**Minimum direct gaps of crystals that contain gallium**

We calculated the minimum direct gaps for 19 crystals that contain gallium, using TASK in GPAW 26.7.0, and collected the results in the table that follows. The crystal structures were relaxed beforehand with PBEsol, and these calculations start from those structures. The mean atomic mass column is different from the others, since it comes straight from the formula rather than from any calculation.

\begin{tabular}{lrr}
\hline
crystal & minimum direct gap (eV) & mean atomic mass (u) \\
\hline
Ga2SbAs (P3m1) & 0.216 & 84.03 \\
Ga2InSb3 (Imm2) & 0.625 & 103.26 \\
AlGa5Sb6 (P3m1) & 0.894 & 92.18 \\
GaInN2 (P-4m2) & 1.169 & 53.14 \\
Al2GaSb3 (I-4m2) & 1.570 & 81.49 \\
GaAs (wurtzite) & 1.639 & 72.32 \\
GaAlAs2 (P3m1) & 1.791 & 61.64 \\
GaAlAs2 (P-4m2) & 2.178 & 61.64 \\
Sc2GaN3 (P-3m1) & 2.867 & 33.61 \\
GaN (zinc blende) & 2.925 & 41.87 \\
GaInO3 (R-3) & 3.544 & 46.51 \\
ScGa2N3 (I-4m2) & 3.609 & 37.74 \\
Sc2GaN3 (P3m1) & 3.652 & 33.61 \\
GaAlN2 (P3m1) & 4.239 & 31.18 \\
Ga2O3 (R-3c) & 4.602 & 37.49 \\
Al2GaN3 (I-4m2) & 4.609 & 27.62 \\
Al5GaN6 (P3m1) & 4.949 & 24.06 \\
Al7GaN8 (P3m1) & 5.002 & 23.17 \\
GaF3 (R-3c) & 7.390 & 31.68 \\
\hline
\end{tabular}

If you run down the column, GaF3 has the largest minimum direct gap at 7.390 eV, and Ga2SbAs has the smallest at 0.216 eV. Looking across the table, a larger minimum direct gap tends to come with a lower mean atomic mass.

Compare ScGa2N3 with Sc2GaN3 (P-3m1). The minimum direct gap is larger for ScGa2N3 (3.609 eV against 2.867 eV), but the mean atomic mass of ScGa2N3 is higher (37.74 u against 33.61 u). We see the same kind of exception again with GaAs and GaInN2. Here GaAs has the larger minimum direct gap, 1.639 eV against 1.169 eV for GaInN2, so you might expect its mean atomic mass to follow, but the mean atomic mass of GaAs is higher, at 72.32 u compared with 53.14 u. The 4 crystals that contain antimony have a mean minimum direct gap of 0.826 eV, while the others average 3.611 eV.